### Ionisation energy and electron affinity in a set of films with (110) faces that contain nitrogen

For 8 films with (110) faces that contain nitrogen, the ionisation energy and electron affinity were calculated with PBEsol, using VASP, and are listed in the table. The structures used here come from an earlier relaxation with PBE.

```
crystal	crystal structure	film	ionisation energy (eV)	electron affinity (eV)
InN(110)	zinc blende	10.7 Å	5.3	4.872
B2SbN(110)	–	8 Å, N at the surface	5.5	5.437
YScN2(110)	–	10 Å, Y at the surface	3.2	3.155
ScAlN2(110)	P4/mmm	8.7 Å	3.7	2.423
ScN(110)	rock salt	12.8 Å	3.4	3.228
YSc2AlN4(110)	–	10 Å, Al at the surface	4.7	4.303
NbN(110)	I4_1md	7.2 Å	2.9	2.766
AlN(110)	zinc blende	7.8 Å	5.5	3.299
```

Crystals with a larger electron affinity tend to have a higher ionisation energy as well. The trend does not hold for YScN2(110) and ScAlN2(110). Although YScN2(110) has a larger electron affinity (3.155 eV versus 2.423 eV), its ionisation energy is lower, at 3.2 eV compared with 3.7 eV. The electron affinity ranges from 2.423 eV for ScAlN2(110) to 5.437 eV for B2SbN(110).